### Calculated density of states near the Fermi level and work function of films with (010) faces

For 14 films with (010) faces we tabulate the density of states near the Fermi level and work function. These are computed results, obtained with LDA using VASP. Before these calculations, the structures were relaxed using PBE, which is not the method used for the values here.

\begin{tabular}{lrrrr}
\hline
crystal & crystal structure & film & DOS within 0.2 eV of the Fermi level (states/eV per atom) & work function (eV) \\
\hline
TiSi(010) & Pnma & 5.5 Å & 0.6 & 4.3 \\
MgAl2(010) & Cmmm & 12.6 Å & 0.5 & 4.0 \\
PdSe2(010) & Pa-3 & 9.4 Å & 0.4 & 5.1 \\
NiSi(010) & Pmmn & 14.7 Å & 0.3 & 5.1 \\
WP2(010) & Cmc2\_1 & 5.6 Å & 0.8 & 5.2 \\
W3Si5Ge(010) & Fmm2 & 13.8 Å & 0.5 & 4.6 \\
ScGe(010) & Cmcm & 10.1 Å & 0.6 & 3.1 \\
HfCo2WSi2(010) & Pmc2\_1 & 21.2 Å & 0.6 & 4.1 \\
CoCuSiGe(010) & Pmn2\_1 & 11.3 Å & 0.6 & 5.0 \\
HfPtSi2(010) & Pmc2\_1 & 13.6 Å & 0.6 & 3.7 \\
WSiGe(010) & Pmmn & 4.0 Å & 1.2 & 4.7 \\
NiPdSi2(010) & Pmc2\_1 & 11.9 Å & 0.5 & 4.6 \\
TiPtSi2(010) & Pmc2\_1 & 14.0 Å & 0.6 & 5.0 \\
PdPtSi2(010) & Pmc2\_1 & 12.2 Å & 0.4 & 5.1 \\
\hline
\end{tabular}

The density of states near the Fermi level and the work function show no obvious connection across these crystals.